For 17 crystals of space group P3m1, the densities of states near the Fermi level were computed with LDA. The program used was Quantum ESPRESSO. The table summarises the results. It should be mentioned that the crystal structures were taken from an earlier relaxation with PBE+D3(BJ). Unlike the other columns, the mean atomic mass does not come from the calculations but from the formula of each crystal.

```
crystal     mean atomic mass (u)  DOS within 0.2 eV of the Fermi level (states/eV per atom)
Al2B2SbN3                   29.9                                                       0.09
HfW2S6                      82.1                                                       0.12
ZrSnTeSe3                   95.7                                                       0.16
HfPt2Te5Se                 142.8                                                       0.29
ZrHfNbS6                    61.7                                                       0.30
Hf2Te3Se                   136.5                                                       0.31
ZrHfNbSe6                   92.9                                                       0.36
WSnSe3S                     95.3                                                       0.38
TaWSe2S2                    97.8                                                       0.44
TaWSe3S                    105.6                                                       0.45
TiPt2Te5Se                 128.3                                                       0.50
ZrHfNbTe6                  125.4                                                       0.50
VWSeS3                      68.3                                                       0.54
TaReSeS3                    90.4                                                       0.73
Re2SeS3                     91.3                                                       0.75
Nb2TeSe3                    91.7                                                       0.98
VAsBr                       68.6                                                       1.02
```

For the crystals listed, density of states near the Fermi level and mean atomic mass appear to be unrelated.

Calculations of this kind do not tell us whether all of these crystals can actually be made. Some of them exist only on paper.